Computed formation energy, mean nearest-neighbour distance and density of states near the Fermi level of selected crystals of space group P-6m2

The table lists the formation energy, mean nearest-neighbour distance and density of states near the Fermi level of 16 crystals of space group P-6m2, calculated with PBE in VASP 6.6.1.

```
crystal    formation energy (eV/atom)  mean nearest-neighbour distance (Å)  DOS within 0.2 eV of the Fermi level (states/eV per atom)
MgCuO2                          -1.60                                 2.03                                                      0.468
Ti2NCl                          -1.03                                 2.27                                                      0.504
Li2NCl                          -1.02                                 2.13                                                      0.155
TiNb2CN2                        -0.94                                 2.21                                                      0.705
Sc2CuGeN4                       -0.48                                 2.03                                                      0.444
Nb2SiC                          -0.30                                 2.38                                                      0.446
Ni4Si3Ge3                       -0.28                                 2.38                                                      0.302
Ti2P4S                          -0.12                                 2.35                                                      0.658
Zn3InAs2P                       -0.06                                 2.51                                                      0.444
FePt9                           -0.01                                 2.72                                                      1.505
NiCu5                            0.01                                 2.54                                                      0.465
Ti7Nb2                           0.04                                 2.71                                                      1.304
Cu2BiSb                          0.06                                 2.66                                                      0.422
In2SbAs3                         0.06                                 2.90                                                      0.471
In3Cu5                           0.07                                 2.57                                                      0.241
Al4AsPTe3                        0.10                                 2.63                                                      0.295
```

For these crystals, knowing the density of states near the Fermi level says little about the formation energy. With a density of states near the Fermi level of 0.468 states/eV per atom, MgCuO2 is very close to In2SbAs3 (0.471 states/eV per atom), but its formation energy of -1.60 eV/atom differs clearly from the 0.06 eV/atom of In2SbAs3. The density of states near the Fermi level ranges from 0.155 states/eV per atom for Li2NCl to 1.505 states/eV per atom for FePt9.

Some of the crystals considered here exist only on paper, and the calculations do not show whether all of them can be made.